Listed here are 10 crystals that contain oxygen together with their net spin moments per atom, as calculated in the unnamed plane-wave code at the HSE06 level. The geometries come from an earlier relaxation with LDA. Unlike the other columns, the mean atomic mass is fixed by the formula and was not calculated.

| crystal | structure | mean atomic mass (u) | net moment per atom (μB) |
|---|---|---|---|
| Sr6MgCdIr2O12 | R32 | 56.3 | 0.091 |
| TiNb2VO8 | Cm | 34.4 | 0.185 |
| TiTaNbVO8 | Cm | 41.7 | 0.217 |
| Ca2Cu3Cl2O4 | I4/mmm | 36.9 | 0.273 |
| V2MnCdO7 | C2 | 34.7 | 0.455 |
| MnMoO4 | P2/c | 35.8 | 0.500 |
| La2CoRuO6 | Fm-3m | 53.4 | 0.500 |
| BaSr2Co3O6 | C2 | 48.8 | 0.750 |
| MnCdO2 | P3m1 | 49.8 | 1.248 |
| Fe2SeO | I-4m2 | 51.7 | 1.889 |

Knowing the net spin moment per atom of a crystal in this set gives little indication of its mean atomic mass. The largest net spin moment per atom here belongs to Fe2SeO (1.889 μB), and the smallest to Sr6MgCdIr2O12 (0.091 μB). These calculations say nothing about whether every crystal listed can be made, and some of them exist only on paper.